Table: densities of states near the Fermi level of crystals that contain tungsten

Calculations with PBEsol in FLEUR gave the densities of states near the Fermi level listed here. The table holds 13 crystals that contain tungsten. These calculations start from structures relaxed with r2SCAN. The mean atomic mass is not a calculated result. It follows from the formula.

| crystal | structure | mean atomic mass (u) | DOS within 0.2 eV of the Fermi level (states/eV per atom) |
|---|---|---|---|
| Ti2WGe6 | C222 | 79 | 0.32 |
| TaW3 | Ama2 | 183 | 0.64 |
| PdWGe | P4/nmm | 121 | 0.61 |
| Nb2WCN2 | Amm2 | 68 | 0.13 |
| WP2 | I4/mcm | 82 | 0.56 |
| ZrWN | P4/nmm | 96 | 0.92 |
| Ti3W5 | Im-3m | 133 | 1.29 |
| Pd3W2MoSi3 | I4mm | 96 | 0.87 |
| TiNbWSi6 | P2 | 55 | 0.35 |
| Au4W | I4/m | 194 | 0.97 |
| W4MoC5 | Cm | 89 | 0.16 |
| Zr2HfWSi4 | Pm | 82 | 0.51 |
| TaW2Si4Ge2 | Cm | 90 | 0.28 |

Sort the crystals by mean atomic mass. The density of states near the Fermi level then mostly rises along the list. So a higher mean atomic mass tends to go with a higher density of states near the Fermi level. The tendency does not hold for W4MoC5 and TiNbWSi6. The mean atomic mass is 89 u for W4MoC5 and 55 u for TiNbWSi6. The density of states near the Fermi level is 0.16 states/eV per atom for W4MoC5 and 0.35 states/eV per atom for TiNbWSi6, so lower for W4MoC5. The density of states near the Fermi level ranges from 0.13 states/eV per atom for Nb2WCN2 to 1.29 states/eV per atom for Ti3W5. These calculations do not show whether all of these crystals can be made. Some exist only on paper.